Here we compare 17 crystals that contain lead in terms of their band gap, mean nearest-neighbour distance, effective electron mass and formation energy. The values were computed with PBEsol, using VASP 6.6.1.

| crystal | structure | band gap (eV) | mean nearest-neighbour distance (Å) | electron mass (mₑ) | formation energy (eV/atom) |
|---|---|---|---|---|---|
| SnPbB2O6 | R-3 | 3.23 | 1.568 | 0.504 | -2.050 |
| WPbO4 | Pnna | 2.13 | 1.921 | 3.084 | -1.950 |
| ZrAl2PbO6 | R32 | 2.10 | 1.971 | 1.293 | -2.665 |
| SrTi3Pb2O9 | Amm2 | 1.98 | 2.010 | 0.730 | -2.702 |
| TiSnPb2O6 | Amm2 | 2.20 | 2.045 | 0.357 | -1.946 |
| PbZrO3 | Amm2 | 2.58 | 2.097 | 0.341 | -2.568 |
| HfSnPb2O6 | R3m | 2.97 | 2.112 | 0.346 | -2.129 |
| Zr2SnPb3O9 | P4mm | 2.26 | 2.141 | 0.342 | -2.207 |
| Sr2ZrPbO6 | I4/m | 2.35 | 2.186 | 0.387 | -2.605 |
| Li2GePbS4 | I-4 | 1.24 | 2.364 | 0.911 | -0.737 |
| Zn3PbTe2Se2 | Pm | 0.50 | 2.567 | 0.341 | -0.387 |
| MgZnPbS3 | P3m1 | 0.62 | 2.627 | 0.278 | -0.809 |
| Cd2PbSe3 | Imm2 | 1.42 | 2.680 | 0.339 | -0.445 |
| CsRbPbCl6 | F-43m | 1.24 | 2.784 | 0.419 | -1.378 |
| Cs2CdPbBr6 | Fm-3m | 1.66 | 3.013 | 0.261 | -1.393 |
| Pb3TeSeS | P3m1 | 0.34 | 3.037 | 0.118 | -0.476 |
| CsPbBrCl2 | P4/mmm | 1.52 | 3.066 | 0.200 | -1.489 |

The effective electron mass spans a range from 0.118 mₑ for Pb3TeSeS to 3.084 mₑ for WPbO4. Crystals with a larger mean nearest-neighbour distance mostly show a smaller effective electron mass, even if a few do not follow this pattern. One exception is CsRbPbCl6: its mean nearest-neighbour distance of 2.784 Å is larger than that of PbZrO3 (2.097 Å), but its effective electron mass, 0.419 mₑ, is larger than the 0.341 mₑ of PbZrO3.